Crystals that contain fluorine and their minimum direct gaps

Calculations with RPBE in GPAW 26.7.0 gave the minimum direct gaps of 12 crystals that contain fluorine. The table shows the results. All structures were first relaxed with PBEsol. The calculations here used those structures. The mean atomic mass comes from the chemical formula, not from the calculations.

\begin{tabular}{lrr}
\hline
crystal & mean atomic mass (u) & minimum direct gap (eV) \\
\hline
HgPb2F6 (I4/mmm) & 81.0 & 3.006 \\
Sr2TiN2F2 (I4/mmm) & 41.3 & 0.512 \\
Li2ZrF6 (P-31m) & 24.3 & 7.034 \\
MgF2 (rutile) & 20.8 & 7.245 \\
NaSbF6 (Fm-3m) & 32.3 & 4.894 \\
BaCa2F6 (P-3m1) & 36.8 & 7.048 \\
BaZn2F6 (P-3m1) & 42.5 & 4.496 \\
BaMg2F6 (P-3m1) & 33.3 & 6.139 \\
Li2PtF6 (P4\_2/mnm) & 35.9 & 2.609 \\
SrMnSbF (P4/nmm) & 70.8 & 0.610 \\
TaO2F (P4/mmm) & 58.0 & 2.581 \\
LiInH2F2 (R3m) & 27.0 & 3.028 \\
\hline
\end{tabular}

There is an inverse trend between the minimum direct gap and the mean atomic mass. Crystals with a larger minimum direct gap mostly show a lower mean atomic mass. HgPb2F6 and Sr2TiN2F2 break the pattern. The minimum direct gap is 3.006 eV for HgPb2F6 and 0.512 eV for Sr2TiN2F2. The mean atomic mass is 81.0 u for HgPb2F6 and 41.3 u for Sr2TiN2F2, so that of HgPb2F6 is higher. BaCa2F6 and LiInH2F2 also break the trend. BaCa2F6 has the larger minimum direct gap, 7.048 eV compared with 3.028 eV. But its mean atomic mass, 36.8 u, is higher than the 27.0 u of LiInH2F2. The 3 crystals that contain barium have a mean minimum direct gap of 5.894 eV. The others have a mean of 3.502 eV.